For 13 crystals of two elements, the table gives the maximum atomic orbital moment and maximum atomic spin moment that VASP yields at the PBEsol+SOC level. We take the crystal structures as relaxed with r2SCAN and do not relax them again. The column for mean atomic mass follows directly from each formula and involves no calculation of the crystal.

| crystal | structure | max. orbital moment of an atom (μB) | max. spin moment of an atom (μB) | mean atomic mass (u) |
|---|---|---|---|---|
| VO2 | Pnma | 0.025 | 1.0 | 27.6 |
| VAu3 | P4/mmm | 0.015 | 1.6 | 160.5 |
| GaNi3 | Cu3Au type | 0.016 | 0.3 | 61.5 |
| VAu3 | Cu3Au type | 0.051 | 2.5 | 160.5 |
| CoNi3 | Cu3Au type | 0.100 | 1.7 | 58.8 |
| Fe7Ni2 | P-31m | 0.073 | 2.6 | 56.5 |
| VAg3 | P4/mmm | 0.025 | 1.8 | 93.6 |
| CoPt | P4/mmm | 0.098 | 1.8 | 127.0 |
| VO2 | rutile | 0.021 | 1.0 | 27.6 |
| V2O3 | R-3c | 0.020 | 1.2 | 30.0 |
| TiAl5 | R32 | 0.004 | 0.2 | 30.5 |
| Ag4Mo | I4/m | 0.070 | 2.0 | 105.5 |
| LiNi8 | I4/mmm | 0.047 | 0.6 | 52.9 |

The maximum atomic orbital moment reaches its maximum for CoNi3 (0.100 μB) and its minimum for TiAl5 (0.004 μB). A larger maximum atomic orbital moment tends to go with a larger maximum atomic spin moment in this set. One exception involves CoNi3 and VAu3 (Cu3Au type). The maximum atomic orbital moment of CoNi3 is larger (0.100 μB against 0.051 μB), but its maximum atomic spin moment is smaller (1.7 μB against 2.5 μB). For the 6 crystals that contain vanadium, the mean maximum atomic orbital moment is 0.026 μB, while the remaining crystals average 0.058 μB.